# Table of electron affinity, band gap and ionisation energy for films with (110) faces

The table lists electron affinity, band gap and ionisation energy for 6 films with (110) faces, calculated with PBE0@PBE in GPAW. Relaxation of the structures had been done earlier, with PBE.

| crystal | crystal structure | film | electron affinity (eV) | band gap (eV) | ionisation energy (eV) |
|---|---|---|---|---|---|
| KI(110) | CsCl type | 15.4 Å | 1.4 | 4.7 | 6.117 |
| SnS(110) | Pnma | 5.7 Å | 3.9 | 2.1 | 6.047 |
| AlN(110) | zinc blende | 14.0 Å | 2.3 | 4.6 | 6.967 |
| LiPS3(110) | C2/m | 5.6 Å | 3.5 | 4.0 | 7.533 |
| HfGeTe4(110) | Cmc2_1 | 11.5 Å | 3.9 | 1.6 | 5.436 |
| LiSi2N3(110) | – | 9 Å, Li at the surface | 1.1 | 5.7 | 6.808 |

On the whole, the band gap is smaller for crystals whose electron affinity is larger.